**Change in volume per atom, distance to the site's neighbours and density of states near the Fermi level of tungsten-doped crystals**

For 12 tungsten-doped crystals, we calculated the change in volume per atom, distance to the site's neighbours and density of states near the Fermi level with PBEsol, using VASP 6.6.1. The results are collected in the following table.

```
crystal	crystal structure	defect	change in volume (%)	mean distance to neighbours (Å)	DOS within 0.4 eV of the Fermi level (states/eV per atom)
VO2	P4_2/mnm	W-doped, +1.6% biaxial strain in the (001) plane, cell of 24 atoms	1.9	1.9335	0.50
NaGa4	I4/mmm	W-doped, cell of 25 atoms	1.7	3.3632	0.32
VMoB4	Pmmm	W-doped, cell of 24 atoms	1.5	2.3662	0.46
TiVSi4	P2_1/m	W-doped, cell of 24 atoms	1.0	2.6488	0.51
VRh	P4/mmm	W-doped, cell of 32 atoms	0.7	2.6770	1.05
NbMoN2	P-6m2	W-doped, cell of 36 atoms	0.1	2.1576	0.41
ZrHfTi2Si8	Pm	W-doped, cell of 24 atoms	-0.4	2.7024	0.37
TiAl	WC type	W-doped, cell of 36 atoms	-0.4	2.8038	1.04
TaCd3	P4/mmm	W-doped, +0.5% biaxial strain in the (001) plane, cell of 32 atoms	-0.4	2.9721	0.37
TaNb2C3	P-3m1	W-doped, cell of 24 atoms	-0.7	2.2001	0.34
HfNi2Si2	I4/mmm	W-doped, cell of 45 atoms	-0.9	2.9240	0.53
Zr3HfC4	P4/mmm	W-doped, cell of 32 atoms	-1.6	2.2326	0.19
```

The change in volume per atom is largest for W-doped VO2 (1.9 %) and smallest for W-doped Zr3HfC4 (-1.6 %). Knowing the change in volume per atom of a crystal here does not tell you much about its density of states near the Fermi level. The mean change in volume per atom is 1.3 % for the 4 crystals that contain vanadium and -0.3 % for all others.